### Calculated formation energy and Young's modulus of crystals that contain iron

For 14 crystals that contain iron, the table gives the formation energy and Young's modulus, all calculated in MACE 0.3.16 at the MACE-MPA-0 level. Whether every one of these crystals can be made is not something these calculations show. A few exist only on paper.

| crystal | formation energy (eV/atom) | Young's modulus (GPa) |
|---|---|---|
| NaFe2S4 (P2/m) | -0.539 | 50.14 |
| AlFePdRh (Pmmm) | -0.507 | 124.49 |
| MnFe5 (P-3m1) | 0.085 | 143.73 |
| Fe2CoNi (I4/mmm) | 0.005 | 146.02 |
| Fe5NiPt2 (Cmmm) | -0.110 | 173.78 |
| MgFeCo2 (P4/mmm) | 0.038 | 176.59 |
| ErFeNiSi2 (I-4m2) | -0.771 | 190.73 |
| YAlFe3Si (P6_3/mmc) | -0.407 | 200.52 |
| Fe2Ni3 (C2/m) | -0.033 | 214.42 |
| FePt (P4/mmm) | -0.235 | 230.62 |
| MnFeCoNi5 (Pmm2) | -0.085 | 249.32 |
| Fe2CoNi8Pd (P4/mmm) | -0.033 | 252.20 |
| Fe3Co2Ni7 (Amm2) | -0.069 | 252.99 |
| Fe3CoNi8 (Pmmm) | -0.080 | 261.99 |

MnFe5 comes out on top for formation energy with 0.085 eV/atom, while ErFeNiSi2 sits at the bottom with -0.771 eV/atom. In this table, the formation energy and the Young's modulus don't seem to be related in any clear way. On average, the formation energy is -0.037 eV/atom for the 6 crystals that contain cobalt and -0.315 eV/atom for the rest.